Crystals of two elements compared by cohesive energy and bulk modulus

Using the unnamed code at the r2SCAN level, the cohesive energy and bulk modulus were obtained for 13 crystals of two elements. They are listed below. The mean atomic mass is not a calculated result. It follows from the formula.

| crystal | structure | cohesive energy (eV/atom) | bulk modulus (GPa) | mean atomic mass (u) |
|---|---|---|---|---|
| WB | Cmcm | 7.4 | 360 | 97.33 |
| Ta2H | C222 | 6.3 | 213 | 120.97 |
| Mo2N | I4_1/amd | 5.7 | 315 | 68.64 |
| BeF2 | P3_121 | 5.4 | 24 | 15.67 |
| LuSi | Cmcm | 5.3 | 101 | 101.53 |
| WP2 | C2/m | 5.3 | 196 | 81.93 |
| BSi | P6_3mc | 5.0 | 124 | 19.45 |
| ScPd3 | Pm-3m | 5.0 | 159 | 91.05 |
| SiS2 | Ibam | 4.3 | 6 | 30.74 |
| Ge3Si | I4/mmm | 3.4 | 62 | 61.49 |
| CdS | Fm-3m | 2.7 | 82 | 72.23 |
| GaSb | Immm | 2.6 | 59 | 95.74 |
| BiTe | R-3m | 2.3 | 45 | 168.29 |

There is a general tendency for the bulk modulus to increase with the cohesive energy. Compare BeF2 with CdS: the cohesive energy is 5.4 eV/atom and 2.7 eV/atom respectively, so BeF2 has the higher cohesive energy, yet its bulk modulus is lower (24 GPa against 82 GPa). The cohesive energy hardly differs between BeF2 and WP2 (5.4 eV/atom, 5.3 eV/atom), while the bulk modulus does: 24 GPa against 196 GPa.